The table lists the distance to the site's neighbours and substitution energy of 9 point defects in crystals that contain manganese, calculated with SevenNet-l3i5 in SevenNet.

```
crystal   crystal structure                      defect  mean distance to neighbours (Å)  substitution energy (eV)
MnZnNi6              P4/mmm  Al-doped, cell of 32 atoms                             2.51                    −1.194
MnCdTe2                Cmmm   I-doped, cell of 32 atoms                             3.17                    −0.250
CsMn2P2              I4/mmm  Se-doped, cell of 25 atoms                             2.40                    −0.202
MnPt3            Cu3Au type  Ga-doped, cell of 32 atoms                             2.78                    −0.130
MnGaCo2             Heusler  Fe-doped, cell of 32 atoms                             2.50                     0.497
MnB2                 P6/mmm  Fe-doped, cell of 24 atoms                             2.25                     0.784
Hf2Mn                 Fd-3m  Mg-doped, cell of 24 atoms                             2.95                     1.262
Mg2MnSe3               Immm  Sb-doped, cell of 36 atoms                             2.80                     2.403
MnCo2Si             Heusler  Hg-doped, cell of 32 atoms                             2.60                     3.084
```

No clear link between the distance to the site's neighbours and the substitution energy appears in these data.

The defects are neutral, and their energies are for atoms exchanged with the pure elements.